This table lists the elastic constant C11, elastic constant C13 and shear modulus of 20 crystals of three elements. All values were calculated with revPBE in SIESTA 5.4.2.

| crystal | structure | C11 (GPa) | C13 (GPa) | shear modulus (GPa) |
|---|---|---|---|---|
| Pb2SeS | P3m1 | 58 | 14.83 | 19 |
| TiWC2 | P4/mmm | 576 | 114.18 | 215 |
| Al3P2N | P3m1 | 153 | 48.91 | 49 |
| CrWO6 | P4/mmm | 525 | 54.90 | 112 |
| CsNaF2 | R-3m | 43 | 16.69 | 13 |
| ReWO6 | P4/mmm | 634 | 47.17 | 125 |
| WMoN2 | P3m1 | 329 | 235.56 | 67 |
| SnCO4 | I-4 | 80 | 36.82 | 19 |
| Zr4HfN5 | I4/m | 472 | 104.14 | 144 |
| ScInN2 | P4/mmm | 337 | 111.31 | 108 |
| Al2PN | P-4m2 | 197 | 85.44 | 63 |
| TiNbC2 | P4/mmm | 536 | 108.93 | 205 |
| ZnSiN2 | P3m1 | 282 | 67.30 | 85 |
| GaBP2 | P-4m2 | 210 | 57.58 | 78 |
| TiTaC2 | P4/mmm | 563 | 115.02 | 215 |
| NbSF2 | P4/mmm | 236 | 21.30 | 44 |
| ScGaO3 | R32 | 296 | 105.10 | 75 |
| ZrTiC2 | P4/mmm | 436 | 104.04 | 164 |
| CsHg4As3 | P4/mmm | 52 | 19.79 | 8 |
| CdPbSe2 | R-3m | 77 | 35.04 | 21 |

The elastic constant C13 spans a range from 14.83 GPa for Pb2SeS to 235.56 GPa for WMoN2. In most cases a higher elastic constant C13 goes with a higher shear modulus. The tendency does not always hold. For WMoN2 the elastic constant C13 is 235.56 GPa, for ZrTiC2 it is 104.04 GPa. The shear modulus of WMoN2 is 67 GPa, which is lower than the 164 GPa of ZrTiC2. The 6 crystals that contain nitrogen have a mean elastic constant C13 of 108.78 GPa. For the others the mean is 60.81 GPa. Here is a pair with almost the same elastic constant C13: ScGaO3 at 105.10 GPa, ZrTiC2 at 104.04 GPa. The shear modulus tells them apart. It is 75 GPa for ScGaO3 and 164 GPa for ZrTiC2.